**Density of states near the Fermi level, density and formation energy of crystals of space group Amm2**

For 12 crystals of space group Amm2, the table gives density of states near the Fermi level, density and formation energy as calculated with optB88-vdW in SIESTA 5.4.2.

\begin{tabular}{lrrr}
\hline
crystal & DOS within 0.2 eV of the Fermi level (states/eV per atom) & density (g/cm³) & formation energy (eV/atom) \\
\hline
La2AuPt & 0.8 & 10.49 & -1.036 \\
TaNbS5 & 0.6 & 4.14 & -0.837 \\
La2Cd3Pt3 & 0.6 & 10.94 & -0.690 \\
La2Zn3Pt3 & 0.5 & 10.86 & -0.761 \\
La2Hg3Pt3 & 0.5 & 13.63 & -0.873 \\
La2In3Pt3 & 0.5 & 10.62 & -0.698 \\
La2Ag3Pt3 & 0.5 & 11.53 & -0.578 \\
TaWMoP3 & 0.5 & 10.04 & -0.623 \\
TaReMoP3 & 0.4 & 10.19 & -0.532 \\
TaNbMoP3 & 0.3 & 8.15 & -0.838 \\
CaGeSnPb5O2 & 0.3 & 8.52 & -0.669 \\
CaMg5GeSnO2 & 0.1 & 3.73 & -1.356 \\
\hline
\end{tabular}

- The highest formation energy in the table belongs to TaReMoP3, -0.532 eV/atom, the lowest to CaMg5GeSnO2, -1.356 eV/atom.
- Sorting by density leaves the formation energy without any clear pattern.
- The density hardly differs between La2AuPt (10.49 g/cm³) and La2In3Pt3 (10.62 g/cm³), while the formation energy does (-1.036 eV/atom against -0.698 eV/atom).